For 6 crystals that contain calcium, the table gives the net spin moment per atom, density of states near the Fermi level and degree of spin polarisation near the Fermi level as calculated with r2SCAN. The calculations were run in GPAW 26.7.0.

| crystal | structure | net moment per atom (μB) | DOS within 0.2 eV of the Fermi level (states/eV per atom) | degree of spin polarisation (%) |
|---|---|---|---|---|
| CaCo2As2 | I4/mmm | 0.33 | 0.436 | 15 |
| CaNiO2 | P4/mmm | 0.13 | 0.470 | 56 |
| CaFeSbF | P4/nmm | 0.72 | 0.482 | 58 |
| CaCrO2 | P4/mmm | 0.80 | 0.413 | 66 |
| CaRu2PbO6 | I-42m | 0.40 | 0.290 | 81 |
| SrCaRu2O6 | Imm2 | 0.40 | 0.283 | 100 |

The two ends of the density of states near the Fermi level column are CaFeSbF, whose value of 0.482 states/eV per atom is the highest, and SrCaRu2O6, whose value of 0.283 states/eV per atom is the lowest. As a general tendency, the density of states near the Fermi level and the degree of spin polarisation near the Fermi level move in opposite directions: crystals whose density of states near the Fermi level is higher usually have a lower degree of spin polarisation near the Fermi level. This does not hold for CaFeSbF and CaCo2As2. Although CaFeSbF has the higher density of states near the Fermi level of the two (0.482 states/eV per atom against 0.436 states/eV per atom), its degree of spin polarisation near the Fermi level is higher, at 58 % against 15 %.